This report covers 14 crystals of space group R3m. Their shear modulus, maximum zone-centre phonon frequency without LO shift, elastic constant C33 and elastic constant C12 were obtained from PET-OMAD-S calculations carried out with UPET 0.3.1.

```
crystal      shear modulus (GPa)  max. phonon at Γ, no LO shift (cm⁻¹)  C33 (GPa)  C12 (GPa)
Li3GaIn                    25.35                                   368         85       17.6
CdSnBiP                    12.34                                   298         60       37.2
Nb3WMo3                    32.57                                   233        364      158.4
Cd7SeS6                    16.08                                   290         91       48.3
HfTaC                      38.10                                   630        294      118.1
GaAl3As4                   36.32                                   372        130       42.7
MgSe                       10.51                                   297         68       42.7
ZrHf2N4                   122.04                                   796        416      133.8
ScAgSeS                    11.49                                   276         97       52.6
AlGa2In2Sb5                23.04                                   309         87       26.6
Cd4HgRh2Si                 14.51                                   334         66       89.4
Al3InBAs5                  34.57                                   615        154       47.6
ZnAl4As4S                  35.28                                   439        131       44.2
AlGaBiAs                   23.21                                   336         91       30.2
```

A higher shear modulus is usually found in the crystals with a higher maximum zone-centre phonon frequency without LO shift, although not in every case. The tendency does not hold for Cd4HgRh2Si and Nb3WMo3. The maximum zone-centre phonon frequency without LO shift of Cd4HgRh2Si is higher, 334 cm⁻¹ compared with 233 cm⁻¹, but its shear modulus, 14.51 GPa, is lower than that of Nb3WMo3, 32.57 GPa. The maximum zone-centre phonon frequency without LO shift spans the range from 233 cm⁻¹ for Nb3WMo3 to 796 cm⁻¹ for ZrHf2N4.